## Maximum zone-centre phonon frequency without LO shift, density, volume per atom and minimum optical phonon frequency of crystals of space group P6_3/mmc that contain carbon

This table contains calculated values of the maximum zone-centre phonon frequency without LO shift, density, volume per atom and minimum optical phonon frequency for 8 crystals of space group P6_3/mmc that contain carbon. The calculations were made with SevenNet-0 in SevenNet.

\begin{tabular}{lrrrr}
\hline
crystal & max. phonon at Γ, no LO shift (cm⁻¹) & density (g/cm³) & volume per atom (Å³) & min. optical phonon at Γ (cm⁻¹) \\
\hline
Zr2TeC & 371.4 & 7.2 & 18.5 & 65.56 \\
Zr2SeC & 415.1 & 6.8 & 16.7 & 61.07 \\
Zr2GaC & 493.6 & 6.3 & 17.4 & 48.34 \\
Nb2GeC & 520.2 & 7.7 & 14.6 & 64.27 \\
Hf2GaC & 522.7 & 10.9 & 16.7 & 35.52 \\
Nb2GaC & 600.5 & 7.5 & 14.8 & 56.24 \\
Ta3Al3C5 & 767.4 & 9.0 & 11.5 & 29.93 \\
Nb3Al3C5 & 769.7 & 5.5 & 11.6 & 41.11 \\
\hline
\end{tabular}

A volume per atom of 18.5 Å³ is calculated for Zr2TeC, the largest value in the table. The smallest, 11.5 Å³, belongs to Ta3Al3C5. The maximum zone-centre phonon frequency without LO shift mostly decreases as the volume per atom increases. This does not hold for Zr2GaC and Zr2SeC. The volume per atom of Zr2GaC is larger, 17.4 Å³ against 16.7 Å³, while its maximum zone-centre phonon frequency without LO shift is higher, 493.6 cm⁻¹ against 415.1 cm⁻¹.